For 19 crystals that contain antimony, we calculate the minimum optical phonon frequency and elastic constant C44 with PET-MAD-S 1.6, running the calculations in UPET, and collect the results in the table below. Unlike the other columns, the mean atomic mass needs no calculation beyond the formula itself.

| crystal | min. optical phonon at Γ (cm⁻¹) | mean atomic mass (u) | C44 (GPa) |
|---|---|---|---|
| GaIn5SbAs5 (P3m1) | 27.4 | 95.0 | 22.4 |
| AlIn3SbAs3 (P3m1) | 33.8 | 89.7 | 22.3 |
| Ga2InSb3 (P3m1) | 36.8 | 103.3 | 22.2 |
| InB2Sb2As (I-4m2) | 37.4 | 75.8 | 3.6 |
| Al5Sb2P3 (R3m) | 42.5 | 47.1 | 32.6 |
| Al3Ga2SbAs4 (R3m) | 44.6 | 64.2 | 34.5 |
| Ag2Au2PdSb (P-4m2) | 45.7 | 139.6 | 15.8 |
| Al4Sb2AsP (P3m1) | 47.2 | 57.2 | 28.7 |
| CaZnCdSb2 (P3m1) | 50.5 | 92.3 | 15.0 |
| AlGa2SbP2 (P3m1) | 56.4 | 58.4 | 36.2 |
| MgSn2Sb2 (R-3m) | 57.4 | 101.0 | 23.1 |
| AuSbTe2 (R3m) | 60.1 | 143.5 | 22.9 |
| ZnSiSbP (R3m) | 65.1 | 61.5 | 29.6 |
| Ga5Sb4N (I-4) | 70.3 | 85.0 | 45.1 |
| Ga2SbAs (P-4m2) | 72.3 | 84.0 | 45.2 |
| BaRh2Sb2 (I4/mmm) | 73.6 | 117.3 | 22.9 |
| InB3Sb4 (P-43m) | 77.2 | 79.3 | 52.8 |
| ScGaSb2 (R-3m) | 91.8 | 89.5 | 34.8 |
| Nb2Ge2BiSb (P4mm) | 95.5 | 110.3 | 91.5 |

The highest elastic constant C44 belongs to Nb2Ge2BiSb (91.5 GPa) and the lowest to InB2Sb2As (3.6 GPa). Crystals with a higher elastic constant C44 mostly have a higher minimum optical phonon frequency as well. With an elastic constant C44 of 36.2 GPa, AlGa2SbP2 outranks BaRh2Sb2 at 22.9 GPa. Its minimum optical phonon frequency, however, comes out lower: 56.4 cm⁻¹ for AlGa2SbP2 against 73.6 cm⁻¹ for BaRh2Sb2. The elastic constant C44 barely separates Al3Ga2SbAs4 (34.5 GPa) from ScGaSb2 (34.8 GPa). The minimum optical phonon frequency does, with 44.6 cm⁻¹ against 91.8 cm⁻¹. Whether every one of these crystals can be made is a question such calculations leave open. Some exist only on paper.